The volume per atom and formation energy of crystals that contain neodymium

For 12 crystals that contain neodymium we have calculated the volume per atom and formation energy with PBE, using VASP 6.6.1, and the results are collected in the following table. The mean atomic mass needs no calculation of this kind, since the formula determines it. Whether all of these crystals can be made is not something a calculation of this kind can show, and some are known only on paper.

```
crystal              volume per atom (Å³)  mean atomic mass (u)  formation energy (eV/atom)
NdCo2Si3 (I4/mmm)                   15.77                    58                       −0.57
NdV2Fe10 (Immm)                     13.15                    62                       −0.03
Nd3GaCoS7 (P6_3)                    21.75                    65                       −1.76
NdTaZnPbO6 (F-43m)                  13.12                    69                       −2.22
NdYGa2Co8 (P6/mmm)                  14.62                    70                       −0.20
Nd2VB2 (Pnma)                       20.26                    72                        0.21
NdMnGa3 (Pnma)                      19.42                    82                       −0.37
Nd3Ga2Ni6 (Im-3m)                   16.81                    84                       −0.46
Nd3Mn9Ge2Sn3 (Amm2)                 19.08                    84                       −0.01
NdHoFeSi2 (C2/m)                    19.64                    84                       −0.65
Nd2ErGa8Ni3 (Immm)                  17.89                    85                       −0.55
Nd2Co4Ge3Sn2 (Cmcm)                 18.63                    89                       −0.33
```

One looks in vain here for a clear link between the formation energy and the mean atomic mass. The highest formation energy in the table belongs to Nd2VB2 (0.21 eV/atom), the lowest to NdTaZnPbO6 (−2.22 eV/atom).